The table below lists the mean nearest-neighbour distance and surface energy of 7 films with (11-20) faces, all calculated with PET-OMAD-S in UPET 0.3.1.

| crystal | crystal structure | film | mean nearest-neighbour distance (Å) | surface energy (J/m²) |
|---|---|---|---|---|
| CaCdAsBr(11-20) | P-6m2 | 9.6 Å | 2.691 | 0.1 |
| YGa2(11-20) | P6/mmm | 10.6 Å | 2.668 | 1.2 |
| ZnAlSbTe(11-20) | R3m | 8.7 Å | 2.616 | 0.5 |
| YTeF(11-20) | R-3m | 4.1 Å | 2.548 | 0.4 |
| ZnS(11-20) | wurtzite | 5.8 Å | 2.264 | 0.5 |
| Ga4C3(11-20) | R-3m | 8.4 Å | 1.982 | 1.5 |
| TaSiC2(11-20) | P3m1 | 8.0 Å | 1.916 | 2.2 |

For the surface energy, the extremes are TaSiC2(11-20) (2.2 J/m²) and CaCdAsBr(11-20) (0.1 J/m²), the former being the highest and the latter the lowest. There is a tendency, rather than a strict rule, for a larger mean nearest-neighbour distance to accompany a lower surface energy. One case running against this is YGa2(11-20), whose mean nearest-neighbour distance (2.668 Å) exceeds that of YTeF(11-20) (2.548 Å) while its surface energy (1.2 J/m²) is higher than that of YTeF(11-20) (0.4 J/m²). The mean nearest-neighbour distance hardly separates CaCdAsBr(11-20) (2.691 Å) from YGa2(11-20) (2.668 Å). The surface energy, by contrast, does: 0.1 J/m² against 1.2 J/m².